Using PBEsol as implemented in Quantum ESPRESSO 7.5, we obtain the density of states near the Fermi level, work function and mean nearest-neighbour distance of 9 films with (001) faces, shown in the table.

```json
[
  {"crystal": "Ta3Mo2B5(001)", "crystal structure": "–", "film": "8 Å, Mo at the surface", "DOS within 0.2 eV of the Fermi level (states/eV per atom)": 0.54, "work function (eV)": 4.1, "mean nearest-neighbour distance (Å)": 2.045},
  {"crystal": "K(001)", "crystal structure": "–", "film": "8 Å, K at the surface", "DOS within 0.2 eV of the Fermi level (states/eV per atom)": 0.90, "work function (eV)": 2.1, "mean nearest-neighbour distance (Å)": 4.531},
  {"crystal": "Pd(001)", "crystal structure": "fcc", "film": "7.7 Å", "DOS within 0.2 eV of the Fermi level (states/eV per atom)": 2.10, "work function (eV)": 5.2, "mean nearest-neighbour distance (Å)": 2.722},
  {"crystal": "MnCoSi(001)", "crystal structure": "Pnma", "film": "6.8 Å", "DOS within 0.2 eV of the Fermi level (states/eV per atom)": 0.87, "work function (eV)": 4.4, "mean nearest-neighbour distance (Å)": 2.297},
  {"crystal": "Ti(001)", "crystal structure": "fcc", "film": "4.1 Å", "DOS within 0.2 eV of the Fermi level (states/eV per atom)": 1.40, "work function (eV)": 4.1, "mean nearest-neighbour distance (Å)": 2.692},
  {"crystal": "Co2MoB4(001)", "crystal structure": "–", "film": "12 Å, Co at the surface", "DOS within 0.2 eV of the Fermi level (states/eV per atom)": 0.41, "work function (eV)": 5.2, "mean nearest-neighbour distance (Å)": 1.922},
  {"crystal": "AuSn4(001)", "crystal structure": "Ccce", "film": "6.5 Å", "DOS within 0.2 eV of the Fermi level (states/eV per atom)": 0.54, "work function (eV)": 4.1, "mean nearest-neighbour distance (Å)": 2.695},
  {"crystal": "ZrTaC2(001)", "crystal structure": "–", "film": "9 Å, Zr at the surface", "DOS within 0.2 eV of the Fermi level (states/eV per atom)": 0.25, "work function (eV)": 3.2, "mean nearest-neighbour distance (Å)": 2.214},
  {"crystal": "NbO2(001)", "crystal structure": "C2/m", "film": "18.9 Å", "DOS within 0.2 eV of the Fermi level (states/eV per atom)": 0.38, "work function (eV)": 2.7, "mean nearest-neighbour distance (Å)": 1.924}
]
```

The highest density of states near the Fermi level belongs to Pd(001), with 2.10 states/eV per atom. At the other end, the density of states near the Fermi level of ZrTaC2(001) is lowest, with 0.25 states/eV per atom. A higher density of states near the Fermi level largely goes together with a larger mean nearest-neighbour distance, though not for every pair of crystals. The tendency does not hold for Co2MoB4(001) and ZrTaC2(001). With a density of states near the Fermi level of 0.41 states/eV per atom, Co2MoB4(001) exceeds ZrTaC2(001) (0.25 states/eV per atom) in this respect, but its mean nearest-neighbour distance of 1.922 Å is smaller than that of ZrTaC2(001), which is 2.214 Å.